## Crystals that contain nitrogen, calculated net spin moment per atom and Fermi velocity

Calculated net spin moment per atom and Fermi velocity of 9 crystals that contain nitrogen (PBEsol, FLEUR). The structures used here were relaxed with PBE in advance.

| crystal | net moment per atom (μB) | mean Fermi velocity (×10⁵ m/s) |
|---|---|---|
| TbN (rock salt) | 3.04 | 0.674 |
| Mn2NF (R-3m) | 1.49 | 2.684 |
| CrWN2 (P-6m2) | 0.31 | 2.705 |
| Mn2HN (R-3m) | 0.91 | 2.974 |
| RuWCN (Pmm2) | 0.07 | 3.218 |
| VMnN2 (R-3m) | 0.80 | 3.534 |
| ZrVN2 (P4/mmm) | 0.31 | 3.696 |
| HfVN2 (P4/mmm) | 0.32 | 3.733 |
| CrWN2 (P-3m1) | 0.00 | 4.438 |

On the whole, the net spin moment per atom is smaller where the Fermi velocity is higher. The trend does not hold for HfVN2 and RuWCN. HfVN2 has the higher Fermi velocity, 3.733 ×10⁵ m/s against 3.218 ×10⁵ m/s, but its net spin moment per atom is larger, 0.32 μB against 0.07 μB. CrWN2 (P-3m1) has the highest Fermi velocity (4.438 ×10⁵ m/s), TbN the lowest Fermi velocity (0.674 ×10⁵ m/s).